Screening of crystals of two elements by elastic constant C33 and longitudinal speed of sound

This table brings together the elastic constant C33 and longitudinal speed of sound of 16 crystals of two elements. The numbers come from calculations with PET-OMAD-S in UPET 0.3.1.

```
crystal  structure  C33 (GPa)  longitudinal speed of sound (km/s)
KC        I4_1/acd         36                                 4.3
GeO2      P4_12_12         41                                 3.6
La2S3        P-3m1         61                                 4.0
Sn3P4       P6_3/m         65                                 3.8
BeCl2       P3_121         65                                 4.3
SiSn7         P3m1         79                                 3.5
Si5Sn3       P-4m2         93                                 5.1
Ca2As       I4/mmm        115                                 5.1
Si2Sn         P3m1        126                                 5.2
TiO2      I4_1/amd        197                                 8.2
AgMo3       P4/mmm        208                                 5.1
ZrS        WC type        289                                 6.7
Cu5Pt3        R-3m        303                                 4.4
ZrB2        P6/mmm        357                                 8.9
NiRu        P4/mmm        364                                 6.3
CrSi2       P6_222        384                                 8.7
```

CrSi2 stands out with the highest elastic constant C33 in the table (384 GPa), and KC has the lowest elastic constant C33 (36 GPa). Sorting the table by longitudinal speed of sound shows that the elastic constant C33 mostly increases along with it, in the sense that a higher longitudinal speed of sound tends to go with a higher elastic constant C33. An exception to this trend shows up with KC and SiSn7. Although KC has the higher longitudinal speed of sound of the two (4.3 km/s against 3.5 km/s), its elastic constant C33 is lower, at 36 GPa against 79 GPa. The 4 crystals that contain tin have a mean elastic constant C33 of 91 GPa, compared with 202 GPa for the rest.